### Computed ionisation energy, minimum direct gap and electron affinity of films with (10-10) faces

We calculated the ionisation energy, minimum direct gap and electron affinity of 13 films with (10-10) faces with HSE06@PBE, using GPAW 26.7.0, and the results are collected in the table. The geometry of each crystal comes from an earlier relaxation with r2SCAN.

\begin{tabular}{lrrrrr}
\hline
crystal & crystal structure & film & ionisation energy (eV) & minimum direct gap (eV) & electron affinity (eV) \\
\hline
MgO(10-10) & wurtzite & 5.7 Å & 6.88 & 4.65 & 2.327 \\
SiC(10-10) & wurtzite & 5.3 Å, H-capped & 5.68 & 4.61 & 1.208 \\
ZnS(10-10) & wurtzite & 13.1 Å & 6.79 & 3.42 & 3.367 \\
CsICl2(10-10) & R-3m & 5.4 Å & 6.58 & 3.23 & 3.372 \\
ZnTe(10-10) & P6\_3mc & 3.7 Å & 5.97 & 2.76 & 3.218 \\
MgTe(10-10) & P6\_422 & 10.3 Å & 6.02 & 2.70 & 3.352 \\
AlAs(10-10) & wurtzite & 14.0 Å & 5.71 & 2.37 & 3.541 \\
KAlMo2O8(10-10) & P-3m1 & 4.9 Å & 7.48 & 2.15 & 5.470 \\
Ga2InP3(10-10) & P6\_3mc & 6.8 Å & 5.54 & 1.98 & 3.565 \\
GaAs(10-10) & wurtzite & 6.9 Å & 5.34 & 1.85 & 3.570 \\
NaLaTe2(10-10) & R-3m & 5.3 Å & 4.92 & 1.74 & 3.228 \\
SiGe(10-10) & P6\_3mc & 6.8 Å, H-capped & 4.89 & 1.70 & 3.221 \\
InP(10-10) & wurtzite & 10.8 Å & 5.53 & 1.63 & 3.905 \\
\hline
\end{tabular}

There is a tendency here: where the minimum direct gap is larger, the ionisation energy is mostly higher as well. The tendency does not always hold. For SiC(10-10) the minimum direct gap is 4.61 eV, for KAlMo2O8(10-10) it is 2.15 eV. The ionisation energy of SiC(10-10) is 5.68 eV, which is lower than the 7.48 eV of KAlMo2O8(10-10). The highest ionisation energy in the table belongs to KAlMo2O8(10-10), at 7.48 eV, and the lowest to SiGe(10-10), at 4.89 eV.